I calculated the electron affinity, minimum direct gap and ionisation energy of 8 films with (11-20) faces with PBEsol, using Quantum ESPRESSO, and collected the results in the following table.

| crystal | crystal structure | film | electron affinity (eV) | minimum direct gap (eV) | ionisation energy (eV) |
|---|---|---|---|---|---|
| B5SbAs4(11-20) | R3m | 6.9 Å | 4.8 | 0.7 | 5.1 |
| GaAlAs2(11-20) | R3m | 10.0 Å | 4.5 | 1.2 | 5.1 |
| Al2CS(11-20) | R3m | 3.4 Å | 3.1 | 1.8 | 4.9 |
| GaIn4As4P(11-20) | R3m | 4.2 Å | 3.7 | 1.7 | 5.2 |
| MgZnCd2O4(11-20) | P3m1 | 5.1 Å | 4.5 | 1.2 | 5.6 |
| AlGa2P3(11-20) | P3m1 | 7.7 Å | 4.3 | 1.5 | 5.5 |
| MgZnO2(11-20) | R3m | 4.9 Å | 3.4 | 2.3 | 5.5 |
| CdZnS2(11-20) | P3m1 | 9.8 Å | 4.1 | 1.9 | 6.0 |

I found that a larger electron affinity usually went together with a smaller minimum direct gap. MgZnO2(11-20) and Al2CS(11-20) went against this. With 3.4 eV, MgZnO2(11-20) had a larger electron affinity than Al2CS(11-20), which had 3.1 eV. Even so, the minimum direct gap of MgZnO2(11-20), 2.3 eV, was larger than that of Al2CS(11-20), 1.8 eV. MgZnO2(11-20) came out with the largest minimum direct gap, 2.3 eV, and B5SbAs4(11-20) with the smallest minimum direct gap, 0.7 eV.